7 films with (001) faces. Columns: ionisation energy and electron affinity. Values calculated with PBEsol, run in GPAW.

| crystal | crystal structure | film | ionisation energy (eV) | electron affinity (eV) |
|---|---|---|---|---|
| In2O3(001) | C2/c | 5.3 Å | 6.8 | 5.2 |
| ZrGeSO3(001) | – | 10 Å, S at the surface | 6.0 | 4.9 |
| Ge3Sn3Se4O8(001) | – | 8 Å, Se at the surface | 5.3 | 5.3 |
| Ge2Sn(001) | C2/m | 10.8 Å, H-capped | 4.5 | 4.0 |
| SnTe2(001) | Pa-3 | 14.9 Å | 4.2 | 4.0 |
| SnSe(001) | rock salt | 14.9 Å | 4.1 | 4.0 |
| Ti3Ta2O10(001) | – | 7 Å, Ta at the surface | 3.8 | 3.7 |

In most rows a higher ionisation energy goes with a larger electron affinity. Exception: In2O3(001) has the higher ionisation energy (6.8 eV vs 5.3 eV for Ge3Sn3Se4O8(001)), but its electron affinity is smaller (5.2 eV vs 5.3 eV). Ge3Sn3Se4O8(001) has the largest electron affinity in the table, 5.3 eV. Ti3Ta2O10(001) has the smallest, 3.7 eV. 4 crystals contain oxygen. Their mean electron affinity is 4.8 eV, against 4.0 eV for the rest.